This table collects our MS2 results for the change in volume per atom and density of states near the Fermi level of 11 point defects in crystals that contain nitrogen. We run all calculations in VASP.

```
crystal     crystal structure                      defect  change in volume (%)  DOS within 0.4 eV of the Fermi level (states/eV per atom)
Hf5CN4                   Immm                      25% Cl                 31.26                                                      0.389
Ga2AsN                    R3m   S-doped, cell of 28 atoms                  5.04                                                      0.111
TaWMoN3                    R3  Bi-doped, cell of 24 atoms                  4.78                                                      0.401
HfNb3Mo2N6               P3m1                     16.7% O                  3.26                                                      0.412
Zr2Hf3N5                 Immm                       20% C                  1.65                                                      0.283
Zr2TiN3                 P-3m1                     8.33% F                  1.41                                                      0.392
MoN                  P6_3/mmc                       25% O                  1.38                                                      0.539
ZrNb5CN5                 P3m1                       20% O                  0.55                                                      0.270
ZrHf3Al2N2               P3m1                      25% Ga                 −0.56                                                      0.327
TaNbCN                     Pm                       25% O                 −0.60                                                      0.351
Zr2N                   rutile                      25% Nb                 −4.39                                                      0.464
```

The density of states near the Fermi level ranges from 0.111 states/eV per atom for S-doped Ga2AsN to 0.539 states/eV per atom for MoN with 25% O. No clear tendency connects density of states near the Fermi level and change in volume per atom in the table. We find nearly the same density of states near the Fermi level for Hf5CN4 with 25% Cl and Zr2TiN3 with 8.33% F, 0.389 states/eV per atom and 0.392 states/eV per atom, while their values of change in volume per atom, 31.26 % and 1.41 %, differ clearly.